# Calculated distance to the site's neighbours and change in volume per atom for point defects in crystals that contain gallium

We use SevenNet to calculate, with SevenNet-l3i5+D3(BJ), the distance to the site's neighbours and change in volume per atom of 18 point defects in crystals that contain gallium. The table collects the results.

| crystal | crystal structure | defect | mean distance to neighbours (Å) | change in volume (%) |
|---|---|---|---|---|
| GaInO3 | R32 | N-doped, cell of 40 atoms | 1.993 | 0.6 |
| GaAlN2 | R3m | Mg-doped, cell of 28 atoms | 2.064 | 1.7 |
| ScGaN2 | P-4m2 | 25% O | 2.092 | 1.0 |
| Ga3InAs2P2 | R3m | N-doped, cell of 32 atoms | 2.160 | -3.5 |
| ScAlGaInO6 | R3 | Hg-doped, cell of 40 atoms | 2.280 | 3.9 |
| AlGa5P6 | P3m1 | Zn-doped, cell of 48 atoms | 2.348 | -0.2 |
| Al2Ga2P3N | Pm | 8.33% S | 2.366 | 0.1 |
| GaSe | P-6m2 | 2.78% Ge | 2.474 | -0.2 |
| GaAgSeS | P-4 | Hg-doped, cell of 32 atoms | 2.529 | 1.7 |
| AlGaInAs3 | P3m1 | Mg-doped, cell of 24 atoms | 2.533 | -1.0 |
| Ga2In2Te3S | P3m1 | 25% Mg | 2.576 | -2.6 |
| Ga2In2Se3S | P3m1 | Ge-doped, cell of 32 atoms | 2.585 | 0.3 |
| Ga2AsP | R3m | Pb-doped, cell of 28 atoms | 2.670 | 2.8 |
| Al2Ga2Se3S | P3m1 | Bi-doped, cell of 48 atoms | 2.705 | 0.8 |
| Ga3InSe2S2 | P3m1 | Pb-doped, cell of 32 atoms | 2.744 | 2.3 |
| Ga3InSeS3 | P3m1 | I-doped, cell of 32 atoms | 2.750 | 1.9 |
| GaIn3TeSe3 | P3m1 | I-doped, cell of 32 atoms | 2.833 | 0.2 |
| GaIn3Te2Se2 | P3m1 | Pb-doped, cell of 32 atoms | 2.889 | 1.0 |

In this table, the change in volume per atom and the distance to the site's neighbours show no clear relation. The 8 crystals that contain selenium have a mean distance to the site's neighbours of 2.689 Å, while the others average 2.308 Å. The distance to the site's neighbours is largest for Pb-doped GaIn3Te2Se2 and smallest for N-doped GaInO3: 2.889 Å against 1.993 Å.